The table below lists mean nearest-neighbour distance and density for 12 crystals that contain indium, calculated with r2SCAN in VASP. Mean atomic mass is taken from the formula and is not an output of the calculations.

| crystal | structure | mean nearest-neighbour distance (Å) | mean atomic mass (u) | density (g/cm³) |
|---|---|---|---|---|
| Mg3ScAl3In2O12 | Cm | 1.93 | 29.5 | 4.449 |
| InBN2 | P-6m2 | 1.95 | 38.4 | 5.455 |
| Al3InP4 | P-4m2 | 2.40 | 40.0 | 3.061 |
| InCuSnO4 | Pmc2_1 | 2.11 | 51.6 | 7.134 |
| NaInW2O8 | I-4 | 1.90 | 52.8 | 7.331 |
| In2BP3 | P3m1 | 2.27 | 55.6 | 4.400 |
| La2GaInO6 | R-3 | 2.08 | 55.8 | 7.160 |
| Mg2ZnIn | Imm2 | 2.88 | 57.2 | 4.572 |
| ScInBiN3 | I4mm | 2.25 | 68.5 | 8.084 |
| InB2Sb3 | Imm2 | 2.38 | 83.6 | 6.075 |
| In3AgSb2Se2 | P-4m2 | 2.72 | 106.7 | 5.607 |
| In3Au2Pd | Cmmm | 2.76 | 140.8 | 10.739 |

Mean nearest-neighbour distance and mean atomic mass tend to rise together: where mean nearest-neighbour distance is larger, mean atomic mass is usually higher. Al3InP4 and La2GaInO6 do not fit this pattern. Mean nearest-neighbour distance is larger for Al3InP4 (2.40 Å against 2.08 Å), while its mean atomic mass is lower (40.0 u against 55.8 u). Mg2ZnIn has the largest mean nearest-neighbour distance, 2.88 Å, and NaInW2O8 the smallest, 1.90 Å.